### Crystals of four elements: band gaps

Calculations with PBEsol in GPAW 26.7.0 with local orbitals were carried out for 6 crystals of four elements. The table gives the resulting band gaps. Structural relaxation was carried out separately, with rev-vdW-DF2, before the present calculations. The mean atomic mass is not a product of the calculations. It is fixed by the chemical formula.

| crystal | structure | mean atomic mass (u) | band gap (eV) |
|---|---|---|---|
| Ge4TeSe2S | Pm | 76.02 | 0.66 |
| Sn4TeSe2S | Pm | 99.06 | 0.47 |
| Pb4TeSe2S | Pm | 143.30 | 0.43 |
| Ge2BiSb3Te8 | Cm | 124.31 | 0.26 |
| ZrHf3Se4S4 | P3m1 | 89.23 | 0.00 |
| ZrTi3Se4S4 | P3m1 | 56.58 | 0.00 |

Along Ge4TeSe2S 0.66 eV, Sn4TeSe2S 0.47 eV, Pb4TeSe2S 0.43 eV, where a single element moves down its group, each step brings a smaller value of the band gap. The mean atomic mass and the band gap do not appear to be related in any clear way here.

Measured band gaps are generally larger than those obtained with PBEsol. It should be recorded that these results do not show which of the crystals can actually be prepared. Some are known only from calculation.